# Calculated shear modulus, Debye temperature and elastic constant C33 for crystals that contain lanthanum

We consider 10 crystals that contain lanthanum. Their shear modulus, Debye temperature and elastic constant C33 were computed in SevenNet 0.13.0 at the SevenNet-l3i5 level and are listed below. The mean atomic mass depends only on the formula. It is therefore not an outcome of the calculations.

| crystal | structure | shear modulus (GPa) | elastic Debye temperature (K) | C33 (GPa) | mean atomic mass (u) |
|---|---|---|---|---|---|
| LaLuSO2 | P3m1 | 18.8 | 215.14 | 39.9 | 75.59 |
| LaTiBiO6 | P312 | 42.6 | 358.56 | 126.9 | 54.64 |
| LaLuYScO6 | R3 | 56.1 | 415.60 | 171.9 | 54.37 |
| LaTaTe2O2 | R-3m | 28.9 | 231.18 | 178.2 | 101.18 |
| CaLaAlO4 | I4mm | 74.1 | 543.13 | 206.0 | 38.57 |
| La2MgGeO6 | P4/mmm | 91.0 | 540.03 | 285.7 | 47.07 |
| LiLaTi2O6 | P4/mmm | 81.2 | 604.41 | 300.0 | 33.76 |
| NaLaZr2O6 | P4/mmm | 68.2 | 501.66 | 309.9 | 44.03 |
| KLaZr2O6 | P4/mmm | 77.5 | 524.47 | 315.6 | 45.64 |
| RbLaZr2O6 | P4/mmm | 79.5 | 506.90 | 319.2 | 50.28 |

The elastic constant C33 spans a range from 39.9 GPa for LaLuSO2 to 319.2 GPa for RbLaZr2O6. On the whole, the shear modulus is higher where the elastic constant C33 is higher. This is a tendency, not a law.

KLaZr2O6 is an exception. Its elastic constant C33 is higher than that of La2MgGeO6 (315.6 GPa against 285.7 GPa). Yet its shear modulus, 77.5 GPa, is lower than that of La2MgGeO6, 91.0 GPa. In the series NaLaZr2O6 309.9 GPa, KLaZr2O6 315.6 GPa, RbLaZr2O6 319.2 GPa, one element is replaced by the next one down its group. With each step, the elastic constant C33 increases.